Comparing mean nearest-neighbour distance and density among crystals of four elements

For 12 crystals of four elements, we collect here the mean nearest-neighbour distance and density as calculated with LDA using CP2K.

| crystal | mean nearest-neighbour distance (Å) | density (g/cm³) |
|---|---|---|
| KTiPCl (R3m) | 2.632 | 3.1 |
| Al5InP3N3 (Cm) | 2.060 | 3.5 |
| AlGaSbP (R3m) | 2.424 | 4.3 |
| MgCdNF (P3m1) | 2.036 | 4.7 |
| Ge4TeSe3S4 (P3m1) | 2.493 | 5.3 |
| CaCdSnO3 (P4mm) | 2.208 | 5.7 |
| Zr4Te3Se3S2 (P3m1) | 2.678 | 5.9 |
| TiAl2PbO6 (P-3m1) | 1.891 | 6.2 |
| TiZn2SnO6 (R3) | 1.941 | 6.2 |
| V2Ge2SnC (P3m1) | 2.222 | 6.5 |
| CuBiNCl (R3m) | 2.336 | 7.9 |
| Mn2GaCo4Si (P4/mmm) | 2.386 | 8.6 |

The highest density in the table belongs to Mn2GaCo4Si (8.6 g/cm³), and the lowest to KTiPCl (3.1 g/cm³). Knowing the density of a crystal here tells us little about its mean nearest-neighbour distance.